# Calculated formation energy and mean nearest-neighbour distance for crystals of space group Cm

For 11 crystals of space group Cm, the formation energy and mean nearest-neighbour distance given below were calculated with LDA using CP2K 2026.2.

| crystal | formation energy (eV/atom) | mean nearest-neighbour distance (Å) |
|---|---|---|
| Cd4TeSe3 | −0.48 | 2.64 |
| Ga4Te3Se3 | −0.25 | 2.60 |
| AlGa2InSb3As | −0.17 | 2.56 |
| GaIn5As3P3 | −0.23 | 2.49 |
| GaSi11 | 0.25 | 2.46 |
| GaAlAs2 | −0.41 | 2.43 |
| Al4As3P | −0.53 | 2.40 |
| Si7Ge4Pb | 0.10 | 2.37 |
| Si2Ge | 0.01 | 2.34 |
| AlGaBP3 | −0.14 | 2.11 |
| SiGePb2O6 | −1.71 | 1.85 |

GaSi11 has the highest formation energy in the table, 0.25 eV/atom, and SiGePb2O6 the lowest, −1.71 eV/atom. The formation energy does not follow the mean nearest-neighbour distance in any clear way here.